## Table of mean nearest-neighbour distance and surface energy for films with (001) faces

Using UPET with PET-OMat-S, we calculated the mean nearest-neighbour distance and surface energy of 15 films with (001) faces. The table summarises these values.

| crystal | crystal structure | film | mean nearest-neighbour distance (Å) | surface energy (J/m²) |
|---|---|---|---|---|
| CoSi(001) | P2_13 | 11.0 Å | 2.295 | 1.88 |
| PtSi(001) | Pnma | 14.9 Å | 2.432 | 1.38 |
| NiRuGe2(001) | P2_1/m | 18.9 Å | 2.408 | 1.44 |
| Ga2Co(001) | P4/mmm | 5.7 Å | 2.505 | 1.01 |
| PdSn4(001) | Ccce | 9.6 Å | 2.721 | 0.56 |
| BaSi(001) | Cmcm | 16.4 Å | 2.899 | 0.46 |
| In(001) | I-43d | 3.9 Å | 3.039 | 0.39 |
| Fe(001) | bcc | 7.0 Å | 2.453 | 2.67 |
| Mg2AgSn2(001) | I4_1/amd | 10.5 Å | 2.861 | 0.55 |
| ScSe(001) | rock salt | 16.2 Å | 2.707 | 0.24 |
| Li2AgSn2(001) | I4_1/amd | 19.8 Å | 2.780 | 0.88 |
| MnAu2(001) | I4/mmm | 8.7 Å | 2.792 | 1.18 |
| CoNiAs2(001) | Pnnm | 7.2 Å | 2.327 | 1.03 |
| WGe(001) | P2_13 | 12.5 Å | 2.542 | 1.65 |
| TiTe2(001) | Fd-3m | 10.8 Å | 2.706 | 0.29 |

- There is a general tendency for the surface energy to be lower in crystals whose mean nearest-neighbour distance is larger.
- Compare Mg2AgSn2(001) with ScSe(001). Although the mean nearest-neighbour distance of Mg2AgSn2(001) (2.861 Å) is larger than that of ScSe(001) (2.707 Å), the surface energy of Mg2AgSn2(001) (0.55 J/m²) is higher than that of ScSe(001) (0.24 J/m²).
- The largest mean nearest-neighbour distance in the table belongs to In(001) (3.039 Å). The smallest mean nearest-neighbour distance belongs to CoSi(001) (2.295 Å).